The table below lists the elastic constant C11, elastic constant C44 and formation energy of 6 crystals of three elements, all calculated with r2SCAN in VASP.

```
crystal            C11 (GPa)  C44 (GPa)  formation energy (eV/atom)
AlRu2Mo (Heusler)      353.0     120.68                     -0.3591
CaSnO3 (R-3)           253.7      61.23                     -2.5160
Ir3Pb2Se2 (R-3m)       184.4      43.23                     -0.0921
SrCu2S2 (I4/mmm)       146.3      14.99                     -1.0727
MgCdO2 (P3m1)          144.4      25.76                     -2.0014
InAgO (P4/mmm)          91.2       6.50                     -0.3383
```

No clear trend links the formation energy to the elastic constant C44 in the data shown here. Looking at the formation energy, the values span from -2.5160 eV/atom for CaSnO3 to -0.0921 eV/atom for Ir3Pb2Se2. For the 3 crystals that contain oxygen, the formation energy averages -1.6186 eV/atom, whereas the other crystals come to -0.5080 eV/atom on average.